### Calculated band gap, electron affinity, ionisation energy and mean nearest-neighbour distance of films that contain zinc

The table below lists the band gap, electron affinity, ionisation energy and mean nearest-neighbour distance of 8 films that contain zinc, calculated at the PBE level with CP2K 2026.2.

```json
[
  {"crystal": "BaZn2As2(101)", "crystal structure": "–", "film": "12 Å, As at the surface", "band gap (eV)": 0.39, "electron affinity (eV)": 3.96, "ionisation energy (eV)": 4.35, "mean nearest-neighbour distance (Å)": 2.6942},
  {"crystal": "Ba3Zn6As4P2(101)", "crystal structure": "–", "film": "12 Å, P at the surface", "band gap (eV)": 0.43, "electron affinity (eV)": 3.84, "ionisation energy (eV)": 4.27, "mean nearest-neighbour distance (Å)": 2.6436},
  {"crystal": "ZnO(10-10)", "crystal structure": "wurtzite", "film": "8.5 Å", "band gap (eV)": 1.05, "electron affinity (eV)": 4.84, "ionisation energy (eV)": 5.88, "mean nearest-neighbour distance (Å)": 1.9300},
  {"crystal": "ZnHgS2(11-20)", "crystal structure": "P3m1", "film": "5.9 Å", "band gap (eV)": 1.83, "electron affinity (eV)": 4.09, "ionisation energy (eV)": 5.92, "mean nearest-neighbour distance (Å)": 2.3597},
  {"crystal": "ZnCdTeSe(11-20)", "crystal structure": "R3m", "film": "4.3 Å", "band gap (eV)": 2.17, "electron affinity (eV)": 3.41, "ionisation energy (eV)": 5.58, "mean nearest-neighbour distance (Å)": 2.5208},
  {"crystal": "Sr2ZnWO6(010)", "crystal structure": "P2_1/c", "film": "11.2 Å", "band gap (eV)": 2.38, "electron affinity (eV)": 3.67, "ionisation energy (eV)": 6.05, "mean nearest-neighbour distance (Å)": 2.0071},
  {"crystal": "ZnSe(110)", "crystal structure": "zinc blende", "film": "4.1 Å", "band gap (eV)": 2.42, "electron affinity (eV)": 3.47, "ionisation energy (eV)": 5.90, "mean nearest-neighbour distance (Å)": 2.4030},
  {"crystal": "ZnCdTe2(11-20)", "crystal structure": "P3m1", "film": "4.5 Å", "band gap (eV)": 2.43, "electron affinity (eV)": 3.19, "ionisation energy (eV)": 5.62, "mean nearest-neighbour distance (Å)": 2.6591}
]
```

Of all entries, ZnCdTe2(11-20) shows the largest band gap, 2.43 eV, and BaZn2As2(101) the smallest, 0.39 eV. The band gap tends to decrease as the electron affinity increases, so that crystals whose electron affinity is larger mostly show a smaller band gap. Not all pairs follow the trend. For ZnO(10-10), the electron affinity is larger than for BaZn2As2(101) (4.84 eV against 3.96 eV), while the band gap of ZnO(10-10) (1.05 eV) is larger than that of BaZn2As2(101) (0.39 eV).